Calculated values (PBE, the unnamed code) of the work function, mean nearest-neighbour distance and maximum atomic spin moment are tabulated for 9 films with (100) faces.

| crystal | crystal structure | film | work function (eV) | mean nearest-neighbour distance (Å) | max. spin moment of an atom (μB) |
|---|---|---|---|---|---|
| TiNbO4(100) | P-42_1m | 4.8 Å | 4.35 | 1.8816 | 0.26 |
| AlFe6AsN2(100) | I-42m | 10.4 Å | 4.14 | 1.9656 | 1.82 |
| FeNiB2(100) | I-4m2 | 4.4 Å | 4.92 | 1.9201 | 1.97 |
| CoCu2O3(100) | – | 8 Å, Co at the surface | 5.21 | 1.8607 | 2.19 |
| NbMnGe4(100) | C2/m | 16.8 Å | 4.47 | 2.6449 | 2.23 |
| CaCoCu4O6(100) | – | 8 Å, Ca at the surface | 4.04 | 1.9225 | 2.32 |
| Mn2AlAs(100) | P2_1 | 9.4 Å | 4.23 | 2.4267 | 2.75 |
| VCrPt4(100) | C2/m | 4.2 Å | 5.35 | 2.6581 | 3.15 |
| DyCoSi(100) | Pnma | 3.5 Å | 3.22 | 2.3448 | 4.51 |

Crystals with a larger mean nearest-neighbour distance mostly have a larger maximum atomic spin moment as well. Against the tendency, the maximum atomic spin moment of AlFe6AsN2(100) is smaller than that of CoCu2O3(100) (1.82 μB against 2.19 μB), although AlFe6AsN2(100) has the larger mean nearest-neighbour distance (1.9656 Å against 1.8607 Å).